The following table holds calculated mean nearest-neighbour distance, Poisson's ratio and bulk modulus for 9 crystals that contain tin. We run all calculations with PET-OMAD-S in UPET.

\begin{tabular}{lrrrr}
\hline
crystal & structure & mean nearest-neighbour distance (Å) & Poisson's ratio & bulk modulus (GPa) \\
\hline
TiAlWSn3 & Cc & 2.7575 & 0.2992 & 104 \\
SnSiO4 & I4\_1/amd & 1.7124 & 0.3048 & 202 \\
TiPtSn & half-Heusler & 2.6641 & 0.3296 & 143 \\
SnSeO4 & Cmmm & 2.0371 & 0.3646 & 173 \\
CuAgAu4Sn6 & R3 & 2.7319 & 0.3719 & 82 \\
Si3Sn7 & Imm2 & 2.7595 & 0.3742 & 60 \\
Sn2SbCl & P-6m2 & 3.0695 & 0.3804 & 39 \\
In7Au4Sn & P-43m & 2.8347 & 0.4052 & 68 \\
In3Au2Sn & R-3m & 2.8316 & 0.4134 & 67 \\
\hline
\end{tabular}

For bulk modulus, the values run between 39 GPa for Sn2SbCl and 202 GPa for SnSiO4. The table shows a tendency for mean nearest-neighbour distance to fall where bulk modulus rises. One departure is seen for In7Au4Sn, whose bulk modulus of 68 GPa is higher than the 60 GPa of Si3Sn7, while its mean nearest-neighbour distance of 2.8347 Å is larger than the 2.7595 Å of Si3Sn7.